Lattice parameter a, Debye temperature and formation energy of crystals with the rock-salt structure

Given below are lattice parameter a, Debye temperature and formation energy of 10 crystals with the rock-salt structure, as calculated with MACE-MPA-0 using MACE 0.3.16.

```
crystal   a (Å)  elastic Debye temperature (K)  formation energy (eV/atom)
InN      4.6944                         475.93                        0.25
CaO      4.8323                         652.01                       -3.10
NaCl     5.7136                         298.59                       -1.91
EuSe     6.1224                         227.25                       -2.07
CrN      4.1059                         398.62                       -0.39
GaN      4.2645                         617.77                       -0.03
NaH      4.8615                         466.56                       -0.26
AlN      4.0464                        1189.71                       -1.29
AlSe     5.4554                         299.53                       -0.43
PbS      6.0190                         205.20                       -0.54
```

Where the Debye temperature is higher, the lattice parameter a is usually smaller. Against this trend, the lattice parameter a of CaO (4.8323 Å) is larger than that of CrN (4.1059 Å), even though the Debye temperature of CaO (652.01 K) is higher than that of CrN (398.62 K). Down one group of the periodic table, with all else fixed, the Debye temperature decreases steadily: AlN 1189.71 K, GaN 617.77 K, InN 475.93 K.